## Calculated Young's modulus and transverse speed of sound for crystals that contain selenium

All values of Young's modulus and transverse speed of sound in this table come from PET-OMAD-S calculations performed with UPET on 10 crystals that contain selenium.

```
crystal           Young's modulus (GPa)  transverse speed of sound (km/s)
ZnCdSe2 (P-4m2)                   56.51                             1.956
ZnCd2Se3 (I-4m2)                  50.40                             1.830
ZnCd4Se3S2 (Cm)                   48.67                             1.836
GeSn2Te3Se (Cm)                   45.89                             1.676
Li2Ga2SeS3 (Cm)                   44.80                             2.253
CdSnTeSe (R3m)                    43.43                             1.527
Hg2SeS (R3m)                      38.58                             1.333
Hg2SeS (P3m1)                     37.75                             1.317
Ag2HgSnSe3S (Cm)                  36.59                             1.447
Cd4Te3Se (P-43m)                  35.84                             1.508
```

With 2.253 km/s, Li2Ga2SeS3 shows the highest transverse speed of sound in the table, while the lowest transverse speed of sound, 1.317 km/s, belongs to Hg2SeS (P3m1). Moving to entries with a higher transverse speed of sound, one usually finds that the Young's modulus is higher as well. This does not hold for Li2Ga2SeS3 compared with ZnCd2Se3. With a higher transverse speed of sound, 2.253 km/s versus 1.830 km/s, Li2Ga2SeS3 nonetheless has a lower Young's modulus, 44.80 GPa versus 50.40 GPa.